Listed below are 8 point defects in crystals that contain silver with their defect formation energy and maximum shift of a host atom, each worked out in UPET with PET-OMat-S.

\begin{tabular}{lrrrr}
\hline
crystal & crystal structure & defect & defect formation energy (eV) & max. shift of a host atom (Å) \\
\hline
AgI & I-4m2 & Li interstitial, +3\% biaxial strain in the (001) plane, cell of 33 atoms & -0.736 & 2.889 \\
Cs5AgSe3 & P-62m & Ag-on-Cs antisite (3-fold site), cell of 27 atoms & 1.725 & 0.748 \\
NaAg2 & cubic Laves & Na vacancy, cell of 23 atoms & 0.604 & 0.177 \\
Cu7AgO4 & C2/m & Cu vacancy (site 4 of 4), cell of 35 atoms & 0.574 & 0.137 \\
AlAg & P3m1 & Ag vacancy (site 3 of 4), cell of 31 atoms & 0.599 & 0.094 \\
Al2CuAgO4 & P-6m2 & Cu-on-Al antisite, cell of 32 atoms & 6.388 & 0.089 \\
LiTa2AgO6 & R3 & Ag vacancy, cell of 39 atoms & -0.171 & 0.056 \\
TaNbAg2O6 & R-3 & Nb-on-Ta antisite, cell of 40 atoms & 1.182 & 0.023 \\
\hline
\end{tabular}

No crystal here goes above the defect formation energy of the Cu-on-Al antisite in Al2CuAgO4, which is 6.388 eV, or below that of the Li interstitial in AgI, which is -0.736 eV. The maximum shift of a host atom does not follow the defect formation energy in any obvious way across this set of crystals. All defects here are neutral. Their energies refer to atoms exchanged with the pure elements.